Work function, density of states near the Fermi level and mean nearest-neighbour distance for a set of films with (001) faces

The values of work function, density of states near the Fermi level and mean nearest-neighbour distance in this table are calculated, not measured. They come from r2SCAN runs in GPAW for 9 films with (001) faces.

| crystal | crystal structure | film | work function (eV) | DOS within 0.2 eV of the Fermi level (states/eV per atom) | mean nearest-neighbour distance (Å) |
|---|---|---|---|---|---|
| Mo(001) | bcc | 7.8 Å | 3.90 | 1.32 | 2.652 |
| Zr(001) | fcc | 4.5 Å | 4.00 | 1.33 | 3.020 |
| MoB(001) | Cmcm | 10.7 Å | 4.25 | 0.59 | 2.048 |
| YC2(001) | I4/mmm | 15.4 Å | 4.25 | 0.30 | 1.663 |
| HfTa2Ge6(001) | C222 | 13.7 Å | 4.27 | 0.52 | 2.667 |
| Ge(001) | Pm-3m | 8.1 Å | 4.53 | 0.57 | 2.613 |
| RhTe2(001) | Pa-3 | 12.9 Å | 4.57 | 0.47 | 2.633 |
| TiC(001) | rock salt | 10.7 Å | 4.62 | 0.13 | 2.128 |
| Pt(001) | fcc | 9.9 Å | 5.69 | 1.68 | 2.764 |

Of all entries, Zr(001) shows the largest mean nearest-neighbour distance (3.020 Å). The smallest mean nearest-neighbour distance belongs to YC2(001) (1.663 Å). Crystals with a higher density of states near the Fermi level mostly have a larger mean nearest-neighbour distance as well. The tendency has exceptions. MoB(001) has a higher density of states near the Fermi level than RhTe2(001), at 0.59 states/eV per atom against 0.47 states/eV per atom. Yet its mean nearest-neighbour distance is smaller, at 2.048 Å against 2.633 Å.